Below are 10 point defects in crystals that contain selenium. For each one, the table shows the gap between filled and empty levels, defect formation energy and maximum shift of a host atom that come out of our PBE+D3(BJ) calculations in VASP.

| crystal | crystal structure | defect | gap between filled and empty levels (eV) | defect formation energy (eV) | max. shift of a host atom (Å) |
|---|---|---|---|---|---|
| PtSnSe2S2 | P2/m | S-on-Se antisite, cell of 24 atoms | 0.39 | -0.2 | 0.04 |
| Se5S | C2 | S-on-Se antisite (site 2 of 3), cell of 36 atoms | 0.63 | 0.0 | 0.07 |
| Sb2Te2Se | P1 | Te-on-Sb antisite (site 1 of 4), cell of 30 atoms | 0.00 | 0.9 | 0.09 |
| BiSbSe2 | P3m1 | Se vacancy (site 4 of 6), cell of 35 atoms | 0.24 | 1.9 | 0.22 |
| HfPtSe3S | Pm | S-on-Pt antisite, cell of 24 atoms | 0.18 | 2.0 | 0.12 |
| SbSeI | Pnma | I interstitial, cell of 25 atoms | 0.00 | 2.2 | 1.58 |
| WSe2 | P6_3/mmc | Se-on-W antisite, +1% biaxial strain in the (0001) plane, cell of 24 atoms | 0.00 | 2.9 | 0.15 |
| In2SeS | P-3m1 | In-on-S antisite, −1.5% biaxial strain in the (0001) plane, cell of 32 atoms | 0.00 | 3.1 | 0.20 |
| HfPtSe2S2 | Pm | Pt-on-Hf antisite, cell of 24 atoms | 0.46 | 3.4 | 0.29 |
| W2Mo2TeSe7 | Pm | Se-on-W antisite (next to 5 Se and 1 Te), cell of 24 atoms | 0.00 | 4.4 | 0.23 |

Of all these crystals, the S-on-Se antisite in PtSnSe2S2 shows the lowest defect formation energy at -0.2 eV, while the Se-on-W antisite in W2Mo2TeSe7 reaches 4.4 eV, the highest defect formation energy here. If we compare any two crystals, the one with the higher defect formation energy most often has the larger maximum shift of a host atom as well.

Compare the Se-on-W antisite in WSe2 with the Se vacancy in BiSbSe2. With 2.9 eV against 1.9 eV, the Se-on-W antisite in WSe2 has the higher defect formation energy, yet its maximum shift of a host atom of 0.15 Å comes out smaller than the 0.22 Å we find for the Se vacancy in BiSbSe2. Another pair that doesn't fit is the In-on-S antisite in In2SeS and the I interstitial in SbSeI. If you put their numbers side by side, the defect formation energy is 3.1 eV for the In-on-S antisite in In2SeS and 2.2 eV for the I interstitial in SbSeI, so the In-on-S antisite in In2SeS has the higher defect formation energy. The maximum shift of a host atom, though, is 0.20 Å for the In-on-S antisite in In2SeS and 1.58 Å for the I interstitial in SbSeI, which makes it smaller for the In-on-S antisite in In2SeS.